## Calculated minimum optical phonon frequency, maximum zone-centre phonon frequency without LO shift and volume per atom of crystals of space group P-6m2

Listed below are 15 crystals of space group P-6m2 together with their minimum optical phonon frequency, maximum zone-centre phonon frequency without LO shift and volume per atom. Each value comes from a calculation with MACE-MPA-0 in MACE 0.3.16.

```
crystal     min. optical phonon at Γ (cm⁻¹)  max. phonon at Γ, no LO shift (cm⁻¹)  volume per atom (Å³)
ZrW4C5                                69.20                                   629                  10.8
HfMo2N3                               64.11                                   567                  10.7
ScTaNO                                79.67                                   540                  10.8
Li6CS                                129.25                                   502                  12.1
ZrMoCS                                61.35                                   421                  14.0
Ba6GeTeN2                            -43.98                                   346                  33.0
SrAlGe                               -30.21                                   306                  25.6
K6CO                                -154.66                                   272                  31.3
LuGaGe                               -72.39                                   268                  19.6
GaInCo2Cu2                           -45.63                                   256                  13.5
Pd8SiGe3                             -59.26                                   253                  15.2
FeCu2Se3                             -87.31                                   241                  20.5
CoCu3                                 75.18                                   237                  11.7
CoCu6Pt                               86.25                                   235                  12.5
La4P2Se3                             -71.06                                   209                  31.9
```

The highest minimum optical phonon frequency in the table belongs to Li6CS (129.25 cm⁻¹), and the lowest belongs to K6CO (-154.66 cm⁻¹). The minimum optical phonon frequency and the volume per atom mostly move in opposite directions. A crystal with a higher minimum optical phonon frequency usually has a smaller volume per atom. Comparing Li6CS with HfMo2N3 shows an exception. The minimum optical phonon frequency of Li6CS is higher (129.25 cm⁻¹ against 64.11 cm⁻¹), while its volume per atom is larger (12.1 Å³ against 10.7 Å³). In the phonon table, a negative frequency stands for an imaginary frequency. Where one appears, the structure is not stable in this form.